The work function and density of states near the Fermi level of 7 sheets that contain tungsten were obtained from r2SCAN+rVV10 calculations run in VASP, and the results are tabulated here. The geometries used here came from an earlier relaxation with r2SCAN.

```
crystal	work function (eV)	DOS within 0.2 eV of the Fermi level (states/eV per atom)
HfWTe4	4.682	0.587
WMoTe4	4.699	0.124
CdWMoO6	4.745	0.334
NbWTe4	5.033	0.336
TaWSe4	5.477	0.441
NbWSe4	5.525	0.469
VWSe4	5.619	0.333
```

Sorting the crystals by work function did not bring the densities of states near the Fermi level into any clear order. Of the crystals in the table, 3 contain selenium. Their work function averaged 5.540 eV, whereas the others averaged 4.790 eV. The calculated work function was largest for VWSe4 (5.619 eV) and smallest for HfWTe4 (4.682 eV).